Computed formation energy, mean nearest-neighbour distance and density of crystals of space group P3m1

I calculated the formation energy, mean nearest-neighbour distance and density of 8 crystals of space group P3m1 with PBEsol in the unnamed plane-wave code, and the results are in the table below. Unlike the other columns, the mean atomic mass was not calculated but taken from the formula.

| crystal | mean atomic mass (u) | formation energy (eV/atom) | mean nearest-neighbour distance (Å) | density (g/cm³) |
|---|---|---|---|---|
| TiCdN2 | 47.07 | -0.65 | 2.0771 | 6.6 |
| AlGa3As3N | 59.37 | -0.16 | 2.2605 | 5.0 |
| WSiN2 | 59.98 | -0.71 | 1.8186 | 9.7 |
| Nb3Al2WC2 | 67.57 | -0.46 | 2.3136 | 8.0 |
| InNiCu | 79.02 | 0.19 | 2.5355 | 9.0 |
| MgZn2Te3 | 89.64 | -0.52 | 2.6504 | 5.0 |
| InCu2Au2Sn3 | 124.00 | -0.16 | 2.6612 | 10.2 |
| AlIn2Bi3 | 147.26 | 0.08 | 2.8273 | 6.8 |

On the whole, the formation energy tends to be higher where the mean nearest-neighbour distance is larger. This does not hold for MgZn2Te3 and AlGa3As3N. Although MgZn2Te3 has a larger mean nearest-neighbour distance, 2.6504 Å against 2.2605 Å, its formation energy of -0.52 eV/atom is lower than the -0.16 eV/atom of AlGa3As3N. Of InCu2Au2Sn3 and InNiCu, InCu2Au2Sn3 has the larger mean nearest-neighbour distance, 2.6612 Å to 2.5355 Å, and still its formation energy (-0.16 eV/atom) is lower than that of InNiCu (0.19 eV/atom). So this pair breaks the tendency too. Of all the crystals here, InNiCu has the highest formation energy (0.19 eV/atom), while WSiN2 has the lowest (-0.71 eV/atom). For the 3 crystals that contain indium, the average formation energy is 0.04 eV/atom. For all the others it is -0.50 eV/atom.